# Calculated values for crystals that contain hafnium: band gaps

For 8 crystals that contain hafnium, the band gaps were computed with GPAW using PBEsol. The values are collected in the table below. The crystal structures had been relaxed beforehand with PBE. The column for mean atomic mass stands apart from the others, being derived from the formula rather than calculated.

| crystal | structure | mean atomic mass (u) | band gap (eV) |
|---|---|---|---|
| ZrHfSi2O8 | I-4m2 | 37.8 | 4.6 |
| ZrHfGe2O8 | I-4 | 45.2 | 3.8 |
| HfPbO3 | I4/m | 86.7 | 2.3 |
| Li2HfWSe6 | R3 | 85.0 | 0.3 |
| HfRu | CsCl type | 139.8 | 0.0 |
| HfNiSi2 | P4/mmm | 73.3 | 0.0 |
| HfSi | NiAs type | 103.3 | 0.0 |
| HfGa | WC type | 124.1 | 0.0 |

The table shows a general tendency for the mean atomic mass to decrease with increasing band gap, even if individual crystals depart from it. A comparison of HfPbO3 with HfNiSi2 runs the other way. With 2.3 eV against 0.0 eV, the band gap of HfPbO3 is larger, while its mean atomic mass, 86.7 u against 73.3 u, is higher. A mean band gap of 3.6 eV holds for the 3 crystals that contain oxygen, and one of 0.1 eV for all other entries.